Point defects in crystals that contain tantalum, density of states near the Fermi level and defect formation energy

The table lists density of states near the Fermi level and defect formation energy for 17 point defects in crystals that contain tantalum, calculated with PBEsol in the unnamed code.

```
crystal,crystal structure,defect,DOS within 0.4 eV of the Fermi level (states/eV per atom),defect formation energy (eV)
Hf2Ta3C5,R-3m,"Ta vacancy (site 1 of 2), cell of 29 atoms",0.27,7.34
HfTaNbC3,Imm2,"Nb vacancy, cell of 29 atoms",0.26,5.73
TaAgS3,Cmcm,"Ta vacancy, cell of 29 atoms",0.32,5.69
TaNb7As2P6,Cm,"P vacancy (site 1 of 6), cell of 31 atoms",0.37,4.55
Ta2AsP,P-6m2,"Ta vacancy, cell of 35 atoms",0.37,4.29
TaCo4Ir,F-43m,"Ir vacancy, cell of 23 atoms",1.37,3.18
TaV2MoC4,C2/m,"Mo vacancy, cell of 31 atoms",0.43,3.17
Ta3Nb5N8,Pm,"N vacancy (site 3 of 4), cell of 31 atoms",0.28,3.05
ZrHfTaSe6,–,"Se vacancy (next to 1 Hf and 2 Zr), sheet, cell of 26 atoms",0.40,2.66
HfTa4C5,C2/m,"H interstitial, cell of 31 atoms",0.28,1.72
Ta2NbAl12W,Pmmm,"Al vacancy (site 2 of 6), cell of 31 atoms",0.25,1.62
TaWC,P3m1,"W-on-Ta antisite, cell of 27 atoms",0.36,1.04
TaNb4Mo5,P4/mmm,"Nb-on-Ta antisite, cell of 40 atoms",0.70,0.14
TaNbAl6,Cmmm,"Nb-on-Ta antisite, cell of 32 atoms",0.16,-0.43
TiTaNb2C4,P2/m,"Ti-on-Ta antisite, cell of 32 atoms",0.33,-0.55
TiTaCN,R3m,"N-on-C antisite, cell of 28 atoms",0.34,-1.27
Ba2TaSnO6,P4/mmm,"Ta-on-Sn antisite, cell of 40 atoms",0.17,-3.02
```

For these crystals, defect formation energy and density of states near the Fermi level are not related in any evident way. The 4 crystals that contain hafnium have a mean defect formation energy of 4.36 eV, the others one of 1.65 eV. All defects are neutral, and their energies are for atom exchange with the pure elements.